The table lists the Poisson's ratio and mean nearest-neighbour distance of 7 crystals that contain aluminium. I calculated all values with PBE in VASP.

| crystal | structure | Poisson's ratio | mean nearest-neighbour distance (Å) |
|---|---|---|---|
| AlMo3 | P4/mmm | 0.341 | 2.729 |
| HgAl2Se4 | spinel | 0.325 | 2.607 |
| Al3In3SbAs3P2 | P31m | 0.274 | 2.520 |
| AlAuS2 | P6_3/mmc | 0.323 | 2.340 |
| LaYScAlO6 | R3 | 0.271 | 2.027 |
| InAlN2 | P-4m2 | 0.283 | 1.991 |
| BaTiAlBO6 | R3 | 0.381 | 1.727 |

In this table, the Poisson's ratio and the mean nearest-neighbour distance show no clear relation. The largest mean nearest-neighbour distance in the table belongs to AlMo3 (2.729 Å), the smallest to BaTiAlBO6 (1.727 Å).